The table below lists the lattice parameter c and volume per atom of 8 crystals of space group C222 that contain phosphorus, calculated with PBEsol in the unnamed plane-wave code.

| crystal | c (Å) | volume per atom (Å³) |
|---|---|---|
| Al2Ga4P3N3 | 4.97 | 15.0 |
| AlGa5P6 | 5.44 | 20.2 |
| Al5InP6 | 5.53 | 21.2 |
| Ga2InP3 | 5.60 | 21.8 |
| AlGaInP3 | 5.58 | 21.9 |
| Al2Ga4As5P | 5.63 | 22.3 |
| AlGa2In3P6 | 5.69 | 22.7 |
| In6SbAsP4 | 6.02 | 27.2 |

Crystals with a larger lattice parameter c tend to have a larger volume per atom as well, although the relation is not strict. A counterexample is provided by Ga2InP3 and AlGaInP3. The former has the larger lattice parameter c, 5.60 Å as opposed to 5.58 Å, but the smaller volume per atom, 21.8 Å³ as opposed to 21.9 Å³. A comparison of group means shows that the 5 crystals that contain indium average 5.68 Å in lattice parameter c, and the others 5.35 Å. The largest lattice parameter c in the table belongs to In6SbAsP4 (6.02 Å), whereas the smallest lattice parameter c is found for Al2Ga4P3N3 (4.97 Å). The results say nothing about whether every crystal listed can be produced. Some of them are known only from calculations.